Calculated band gap, ionisation energy and electron affinity of films with (110) faces

This table collects PBEsol results for the band gap, ionisation energy and electron affinity of 9 films with (110) faces. I performed the calculations with GPAW. The geometries come from an earlier relaxation with PBE, not from the method used for the properties.

\begin{tabular}{lrrrrr}
\hline
crystal & crystal structure & film & band gap (eV) & ionisation energy (eV) & electron affinity (eV) \\
\hline
ZnTe(110) & zinc blende & 13.1 Å & 1.48 & 5.230 & 3.8 \\
AlSb(110) & zinc blende & 13.2 Å & 0.67 & 4.880 & 4.2 \\
CaHF(110) & half-Heusler & 11.6 Å & 4.13 & 4.884 & 0.8 \\
Li2BrCl(110) & P4/mmm & 21.4 Å & 5.33 & 6.742 & 1.4 \\
GeSn(110) & zinc blende & 6.6 Å, H-capped & 0.82 & 4.650 & 3.8 \\
MgO(110) & rock salt & 12.0 Å & 2.10 & 4.701 & 2.6 \\
GaAs(110) & zinc blende & 4.1 Å & 1.57 & 5.186 & 3.6 \\
Si(110) & Ia-3 & 7.1 Å, H-capped & 1.07 & 4.674 & 3.6 \\
BaO(110) & rock salt & 7.9 Å & 1.72 & 2.792 & 1.1 \\
\hline
\end{tabular}

Of all entries, Li2BrCl(110) has the largest band gap (5.33 eV) and AlSb(110) the smallest (0.67 eV). A larger electron affinity mostly goes along with a smaller band gap in this set. Compare ZnTe(110) and Si(110). The electron affinity of ZnTe(110) is larger (3.8 eV against 3.6 eV), but its band gap is larger (1.48 eV against 1.07 eV), contrary to the tendency.